## Density and Poisson's ratio of crystals that contain arsenic, calculated

The table gives density and Poisson's ratio of 10 crystals that contain arsenic. These are calculated values, obtained with PBEsol in the unnamed plane-wave code.

```
crystal             density (g/cm³)  Poisson's ratio
Al5As3P2 (R3m)                  3.2            0.272
Al4SbAsP2 (R3m)                 3.3            0.272
MgAs2O6 (C2/m)                  4.0            0.216
Ga2AsP (Pmn2_1)                 4.8            0.245
GaIn2AsP2 (Cm)                  4.9            0.280
Ca6Ag6SbAsP4 (P-6)              5.5            0.253
GaIn4Sb3As2 (Cm)                5.7            0.289
AlGa3Bi2As2 (Cm)                6.2            0.269
InAs (Immm)                     7.0            0.329
NiPt3As8 (R-3)                 10.0            0.258
```

The density of NiPt3As8 is the highest in the set (10.0 g/cm³). The density of Al5As3P2 is the lowest (3.2 g/cm³). There is no clear trend between the density and the Poisson's ratio here. Grouped by whether they contain phosphorus: mean density is 4.3 g/cm³ for the 5 that do and 6.6 g/cm³ for those that do not.

Whether each of these crystals can actually be made is not shown by these calculations. Some are known only on paper.